Computed ionisation energy, mean nearest-neighbour distance and band gap for films that contain carbon

Below are 7 films that contain carbon with their ionisation energy, mean nearest-neighbour distance and band gap. The values come from calculations with PBEsol, run in VASP.

| crystal | crystal structure | film | ionisation energy (eV) | mean nearest-neighbour distance (Å) | band gap (eV) |
|---|---|---|---|---|---|
| Rb4PdPtC4(010) | C2/m | 8.0 Å | 2.59 | 2.08 | 0.768 |
| HfC(110) | zinc blende | 14.1 Å | 3.17 | 2.13 | 0.146 |
| ZrSiC2(11-20) | P6_3mc | 8.4 Å | 3.38 | 1.91 | 0.278 |
| Si4C(100) | I-4m2 | 3.5 Å | 4.59 | 2.03 | 0.189 |
| CdSiCS(11-20) | P3m1 | 6.7 Å | 4.88 | 2.01 | 0.996 |
| Si4GeC(010) | Cm | 3.6 Å | 5.12 | 1.98 | 0.796 |
| KLaC2O6(010) | Cm | 5.2 Å | 6.27 | 1.53 | 4.190 |

KLaC2O6(010) has the largest band gap in the table, 4.190 eV. HfC(110) has the smallest band gap, 0.146 eV. In general, the higher the ionisation energy, the larger the band gap. This does not hold for Si4C(100) and Rb4PdPtC4(010). Si4C(100) has the higher ionisation energy of the two, 4.59 eV against 2.59 eV. Its band gap of 0.189 eV is smaller than the 0.768 eV of Rb4PdPtC4(010).